For 9 point defects in crystals that contain nitrogen, we calculated the defect formation energy and maximum gap near the Fermi level with PBE, running Quantum ESPRESSO. Here is what came out.

\begin{tabular}{lrrrr}
\hline
crystal & crystal structure & defect & defect formation energy (eV) & max. gap near the Fermi level (eV) \\
\hline
Al2Ga3InN6 & P3m1 & Al-on-Ga antisite (site 1 of 3), cell of 36 atoms & -1.813 & 1.089 \\
ScAlN2 & C2/m & Al-on-Sc antisite, +1\% biaxial strain in the (11-20) plane, cell of 36 atoms & 1.632 & 1.066 \\
AlIn3N4 & Pm & N vacancy (site 1 of 4), cell of 31 atoms & 2.381 & 1.328 \\
LiMgN & Imm2 & Li interstitial, −2.4\% biaxial strain in the (110) plane, cell of 25 atoms & 3.252 & 2.412 \\
Si4GeSnN8 & R3m & N vacancy (next to 1 Ge and 3 Si), cell of 27 atoms & 3.344 & 0.508 \\
ZnSiN2 & P3m1 & Si interstitial, cell of 37 atoms & 3.506 & 0.568 \\
GaN & wurtzite & Cu interstitial, cell of 37 atoms & 5.612 & 1.204 \\
LiSiNO & Pca2\_1 & Li-on-Si antisite, cell of 32 atoms & 8.429 & 4.697 \\
Zr3Hf3N8 & Imm2 & Zr vacancy (6-fold site), cell of 27 atoms & 10.895 & 0.793 \\
\hline
\end{tabular}

Across these crystals, the defect formation energy does not follow the maximum gap near the Fermi level in any obvious direction.

For these defects, which are neutral, the energies assume atoms are exchanged with the pure elements.